Calculated lattice parameter c and band gap of crystals of space group P-42m

The table below gathers 8 crystals of space group P-42m and gives their lattice parameter c and band gap, all calculated with GFN1-xTB in tblite.

```
crystal	c (Å)	band gap (eV)
GeSnC14	7.7687	3.37
Ag2HgI4	6.3929	3.24
Cu2HgI4	6.3023	2.64
Zr3HfS8	6.4323	0.71
Si6SnC	5.3300	0.00
Si6GeSn	5.7273	0.00
Si2Ge5Sn	5.7839	0.00
Si2Ge5C	5.4984	0.00
```

There is a general trend linking the two properties. Crystals whose band gap is larger mostly have a lattice parameter c that is larger too. Not every crystal follows suit. Although Ag2HgI4 exceeds Zr3HfS8 in band gap, with 3.24 eV against 0.71 eV, its lattice parameter c of 6.3929 Å is smaller than that of Zr3HfS8, which is 6.4323 Å. Averaged over the 4 crystals that contain silicon, the band gap comes to 0.00 eV. The remaining crystals average 2.49 eV.